Listed here are 11 crystals that contain phosphorus together with their formation energies. The calculations used SevenNet-0 as implemented in SevenNet. Unlike the other columns, the mean atomic mass needs no calculation beyond the formula.

```
crystal       structure  mean atomic mass (u)  formation energy (eV/atom)
BaZnPF           P4/nmm                    63                       -1.88
Sr3P4              Fdd2                    55                       -0.98
Al2PBr           Pmn2_1                    41                       -0.42
Zn2PCl            P-4m2                    49                       -0.27
GaIn2P3              Cc                    65                       -0.27
Ga2In3As3P2         R3m                    77                       -0.26
K5NaP2             P3m1                    35                       -0.24
Ga3Sb2P           I-4m2                    81                       -0.19
Ga4AsP3            R-3m                    56                       -0.14
Al4B4Sb2AsP5         P1                    39                       -0.13
Sn4AsP3           Pm-3m                    80                       -0.04
```

The highest formation energy in the table belongs to Sn4AsP3, at -0.04 eV/atom, and the lowest to BaZnPF, at -1.88 eV/atom. Sorting the table by formation energy leaves the mean atomic mass without any clear pattern. Such calculations leave open whether all of these crystals can be made, since some exist only on paper.